Here we compare 9 crystals that contain zirconium. For each one the table gives the Drude plasma energy, density of states near the Fermi level and formation energy. The values come from PBE calculations in VASP.

| crystal | structure | Drude plasma energy (eV) | DOS within 0.2 eV of the Fermi level (states/eV per atom) | formation energy (eV/atom) |
|---|---|---|---|---|
| ZrHfC2 | R-3m | 3.3 | 0.1 | -0.967 |
| ZrHf2CN2 | P3m1 | 6.7 | 0.3 | -1.540 |
| ZrRu | CsCl type | 4.7 | 0.3 | -0.647 |
| Zr3CN2 | P-3m1 | 7.0 | 0.3 | -1.513 |
| Zr2NbCN2 | I4mm | 6.4 | 0.3 | -1.271 |
| Zr2CrN3 | I4/mmm | 6.0 | 0.3 | -1.294 |
| Zr2NbCN2 | P-3m1 | 5.8 | 0.3 | -1.252 |
| Zr2TiN3 | Immm | 7.4 | 0.4 | -1.706 |
| ZrWMoC2 | R3m | 4.7 | 0.7 | -0.196 |

As a rule, a higher Drude plasma energy comes with a lower formation energy. The rule is a tendency, not a law. An exception is ZrWMoC2 against ZrHfC2: ZrWMoC2 has the higher Drude plasma energy of the two (4.7 eV against 3.3 eV), yet its formation energy of -0.196 eV/atom is higher than that of ZrHfC2 (-0.967 eV/atom).